Crystals of three elements: densities of states near the Fermi level

The table below gives calculated densities of states near the Fermi level for 10 crystals of three elements, obtained with PBE as implemented in PySCF 2.15.1. The crystal structures had been relaxed beforehand with PBEsol, not with the method used for these calculations. The column giving mean atomic mass is obtained from each formula and is not an outcome of the calculations.

```
crystal          structure  mean atomic mass (u)  DOS within 0.2 eV of the Fermi level (states/eV per atom)
TaAlC2                P3m1                  58.0                                                      0.121
CaPd5Se             P4/mmm                  93.0                                                      0.371
Cr2AlC            P6_3/mmc                  35.7                                                      0.797
LuRuB                P-62m                  95.6                                                      0.738
PdIrGe            P6_3/mmc                 123.8                                                      0.534
LuMn2Sb2             P-3m1                 105.7                                                      0.595
SrVO3     cubic perovskite                  37.3                                                      0.316
CdPbSe2             P4/mmm                 119.4                                                      0.149
PdPtGe2             Pmn2_1                 111.7                                                      0.253
CdPd5Se             P4/mmm                 103.4                                                      0.283
```

- Of the crystals listed, TaAlC2 has the lowest density of states near the Fermi level (0.121 states/eV per atom) and Cr2AlC the highest (0.797 states/eV per atom).
- Across these entries, density of states near the Fermi level does not follow mean atomic mass in any obvious way.
- Taking only the 3 crystals that contain selenium, the mean density of states near the Fermi level comes to 0.268 states/eV per atom. The other crystals give a mean of 0.479 states/eV per atom.